Table of ionisation energy, mean nearest-neighbour distance, electron affinity and surface energy for films with (110) faces

The table lists 9 films with (110) faces together with their ionisation energy, mean nearest-neighbour distance, electron affinity and surface energy, calculated with PBE in CP2K 2026.2.

| crystal | crystal structure | film | ionisation energy (eV) | mean nearest-neighbour distance (Å) | electron affinity (eV) | surface energy (J/m²) |
|---|---|---|---|---|---|---|
| TiO2(110) | P4_2/mnm | 6.5 Å | 7.56 | 1.863 | 5.273 | 0.29 |
| LaTaO4(110) | C2/m | 7.7 Å | 6.05 | 1.976 | 1.845 | 0.38 |
| CaO(110) | rock salt | 13.7 Å | 3.63 | 2.332 | 1.291 | 1.53 |
| AlP(110) | zinc blende | 15.6 Å | 5.72 | 2.364 | 4.443 | 0.93 |
| Y2Si2O7(110) | C2/m | 16.1 Å | 6.36 | 1.751 | 2.077 | 0.93 |
| TaAlO4(110) | C2/m | 3.6 Å | 7.32 | 1.847 | 3.158 | 0.79 |
| SiO2(110) | rutile | 15.0 Å | 8.03 | 1.751 | 4.322 | 1.17 |
| InAs(110) | zinc blende | 4.4 Å | 5.15 | 2.630 | 3.663 | 0.36 |
| SrTe(110) | rock salt | 14.0 Å | 3.64 | 3.266 | 2.161 | 0.63 |

For CaO(110) and SrTe(110), nearly equal values of ionisation energy (3.63 eV, 3.64 eV) are accompanied by clearly different values of mean nearest-neighbour distance (2.332 Å, 3.266 Å). Crystals with a higher ionisation energy tend to have a smaller mean nearest-neighbour distance.

An exception is TiO2(110) compared with Y2Si2O7(110). Although TiO2(110) has the higher ionisation energy, 7.56 eV against 6.36 eV, its mean nearest-neighbour distance of 1.863 Å is larger than the 1.751 Å of Y2Si2O7(110). The tendency is also violated by InAs(110) relative to CaO(110). With 5.15 eV, the ionisation energy of InAs(110) is higher than the 3.63 eV of CaO(110), whereas the mean nearest-neighbour distance of InAs(110) is larger, at 2.630 Å against 2.332 Å.